The values in this table are formation energy and lattice parameter a for 12 crystals with the zinc-blende structure, calculated in SIESTA at the WC level. Keep in mind that the average atomic mass is simply worked out from the formula and involves no calculation of the crystal.

| crystal | formation energy (eV/atom) | mean atomic mass (u) | a (Å) |
|---|---|---|---|
| ZnS | −0.91 | 48.7 | 5.35 |
| CdO | −1.06 | 64.2 | 5.07 |
| HgTe | −0.16 | 164.1 | 6.53 |
| BP | −0.46 | 20.9 | 4.54 |
| MgO | −2.67 | 20.2 | 4.61 |
| ZrAs | −0.41 | 83.1 | 6.00 |
| GaSb | −0.12 | 95.7 | 6.16 |
| HgO | −0.36 | 108.3 | 5.18 |
| SiC | −0.27 | 20.0 | 4.38 |
| InSb | −0.08 | 118.3 | 6.55 |
| ZnO | −1.55 | 40.7 | 4.56 |
| CdS | −0.66 | 72.2 | 5.81 |

Of all the entries, InSb comes out with the largest lattice parameter a (6.55 Å) and SiC with the smallest (4.38 Å). The mean atomic mass and the lattice parameter a broadly move together here. A higher mean atomic mass usually means a larger lattice parameter a, though not in every case. HgO goes against this. Its mean atomic mass is higher than that of ZrAs (108.3 u against 83.1 u), yet its lattice parameter a is smaller (5.18 Å against 6.00 Å). If you take only the 4 crystals that contain oxygen, their mean lattice parameter a is 4.86 Å. For the others it is 5.67 Å.